### Maximum gap near the Fermi level, maximum shift of a host atom and defect formation energy of point defects in crystals that contain selenium

Calculations with PBEsol, run in VASP 6.6.1, provide the maximum gap near the Fermi level, maximum shift of a host atom and defect formation energy of the 13 point defects in crystals that contain selenium in the table below.

```
crystal      crystal structure                                                                      defect  max. gap near the Fermi level (eV)  max. shift of a host atom (Å)  defect formation energy (eV)
ZnCdSe2                  P-4m2  Cd-on-Zn antisite, +3% biaxial strain in the (001) plane, cell of 32 atoms                               0.687                          0.158                         0.116
Cd6TeSe5                    Cm                                  Se vacancy (site 3 of 5), cell of 23 atoms                               0.769                          1.045                         2.570
MgZn3Se2S2                Amm2                                                 S vacancy, cell of 31 atoms                               1.838                          0.648                         3.696
Bi2SeO2                 I4/mmm                                                 O vacancy, cell of 24 atoms                               0.572                          0.037                         3.347
W2SnSe2S4                    –                    Sn-on-Se antisite (8-fold site), sheet, cell of 27 atoms                               0.224                          0.616                         1.915
Al3InHg2Se8                 C2                                  Se vacancy (site 1 of 4), cell of 27 atoms                               1.310                          1.488                         2.191
Sn4Se3S5                   R3m                   S-on-Sn antisite (next to 3 S and 3 Se), cell of 24 atoms                               0.531                          0.149                         2.354
Zn3SeS2                   P3m1                                   S vacancy (site 2 of 4), cell of 35 atoms                               1.425                          0.570                         3.746
Cd3Te2Se                    Pm                           Te-on-Se antisite (site 2 of 2), cell of 24 atoms                               0.475                          0.130                         0.371
BaCu2Se2                I4/mmm                                         Cu-on-Se antisite, cell of 25 atoms                               0.855                          0.395                         3.135
LiSbSe2                   R-3m                                                Sb vacancy, cell of 27 atoms                               1.026                          0.149                         1.853
BiSb3Te3Se3                  –                   Se-on-Sb antisite (next to 3 Se), sheet, cell of 20 atoms                               0.421                          0.803                         1.148
ZnBeSe2                    R3m                                         Be-on-Zn antisite, cell of 28 atoms                               2.352                          0.170                        -0.376
```

The maximum gap near the Fermi level does not follow the defect formation energy in any clear way here. The calculations treat the defects as neutral and take the pure elements as the source and sink of exchanged atoms.